Calculated band gap and bulk modulus for 9 crystals of space group Fm-3m. Method: PBEsol. Code: GPAW.

```
crystal	band gap (eV)	bulk modulus (GPa)
LuYF6	6.407	81.58
Ba2TaAlO6	3.563	175.27
Cs2SnCl6	2.599	11.57
Rb2SnCl6	2.438	13.53
K2SnCl6	2.342	15.39
LiPd7	0.000	182.01
Li3Ga	0.000	28.21
Rb2SnI6	0.000	12.40
Fe3Sn	0.000	172.14
```

For bulk modulus, LiPd7 is at the top with 182.01 GPa and Cs2SnCl6 at the bottom with 11.57 GPa. Bulk modulus and band gap do not follow each other here in any clear way.